We calculate the Fermi velocity and density of states near the Fermi level of 11 crystals that contain oxygen with r2SCAN in VASP, and the table below gives the results. A relaxation with PBEsol provides the crystal structures for these calculations. We take the mean atomic mass from the formula, not from the calculations.

| crystal | mean Fermi velocity (×10⁵ m/s) | DOS within 0.2 eV of the Fermi level (states/eV per atom) | mean atomic mass (u) |
|---|---|---|---|
| PrO2 (fluorite) | 0.93 | 1.5 | 57.6 |
| BaGeCO (R3m) | 1.51 | 1.2 | 59.5 |
| CuO (wurtzite) | 2.46 | 1.1 | 39.8 |
| LaO (rock salt) | 7.36 | 0.5 | 77.5 |
| NaNiO2 (R-3m) | 1.50 | 0.5 | 28.4 |
| ZnCuO2 (P-4m2) | 2.34 | 0.4 | 40.2 |
| LiO (P4_2/mmc) | 4.18 | 0.4 | 11.5 |
| GaAgSO (P3m1) | 2.70 | 0.4 | 56.4 |
| Co2TeO (P3m1) | 2.94 | 0.4 | 65.4 |
| InAuO (P4/mmm) | 6.41 | 0.3 | 109.3 |
| CaO3 (Pmm2) | 8.16 | 0.2 | 22.0 |

In most cases, a higher density of states near the Fermi level goes with a lower Fermi velocity. LaO and ZnCuO2 go against this tendency: LaO has the higher density of states near the Fermi level (0.5 states/eV per atom against 0.4 states/eV per atom), yet its Fermi velocity is higher, 7.36 ×10⁵ m/s against 2.34 ×10⁵ m/s.